# Calculated band gap, effective hole mass and effective electron mass of crystals that contain gallium

The band gap, effective hole mass and effective electron mass below were calculated for 13 crystals that contain gallium with mBJ, using VASP. The geometries come from an earlier relaxation with r2SCAN. Mean atomic mass comes from the formula, not from the calculations.

<table>
<tr><th>crystal</th><th>structure</th><th>band gap (eV)</th><th>hole mass (mₑ)</th><th>mean atomic mass (u)</th><th>electron mass (mₑ)</th></tr>
<tr><td>Al2GaInSb4</td><td>P-42m</td><td>0.910</td><td>0.17</td><td>90.7</td><td>0.16</td></tr>
<tr><td>AlGaIn3N5</td><td>R3m</td><td>1.224</td><td>0.46</td><td>51.1</td><td>0.16</td></tr>
<tr><td>Ga3As2P</td><td>Cmc2_1</td><td>1.757</td><td>0.26</td><td>65.0</td><td>0.19</td></tr>
<tr><td>Ga5InN6</td><td>R3</td><td>2.514</td><td>0.54</td><td>45.6</td><td>0.22</td></tr>
<tr><td>Ga5BN6</td><td>R3</td><td>3.425</td><td>0.64</td><td>37.0</td><td>0.28</td></tr>
<tr><td>Sc3Al3GaBN8</td><td>Pm</td><td>3.304</td><td>1.63</td><td>25.5</td><td>0.37</td></tr>
<tr><td>Al2GaB2As5</td><td>Imm2</td><td>1.023</td><td>0.30</td><td>52.0</td><td>0.37</td></tr>
<tr><td>Al4Ga2As3P3</td><td>Pm</td><td>2.033</td><td>0.31</td><td>47.1</td><td>0.40</td></tr>
<tr><td>Y6Sc4GaInN12</td><td>C2/m</td><td>1.432</td><td>0.53</td><td>44.4</td><td>0.42</td></tr>
<tr><td>Al2Ga2SiO8</td><td>Cm</td><td>5.501</td><td>4.20</td><td>26.9</td><td>0.44</td></tr>
<tr><td>Sc4GaIn3N8</td><td>Pm</td><td>2.159</td><td>0.59</td><td>44.1</td><td>0.47</td></tr>
<tr><td>Sc2AlGa2N5</td><td>C2/m</td><td>2.194</td><td>0.70</td><td>32.6</td><td>0.61</td></tr>
<tr><td>Sc2AlGaO6</td><td>P-6m2</td><td>5.266</td><td>1.48</td><td>28.3</td><td>0.70</td></tr>
</table>

The band gap is mostly larger where the effective hole mass is larger. Compare AlGaIn3N5 with Ga3As2P. With 0.46 mₑ, AlGaIn3N5 has the larger effective hole mass (against 0.26 mₑ), yet its band gap of 1.224 eV is smaller than the 1.757 eV of Ga3As2P. Of all entries, Al2Ga2SiO8 has the largest band gap (5.501 eV) and Al2GaInSb4 the smallest (0.910 eV).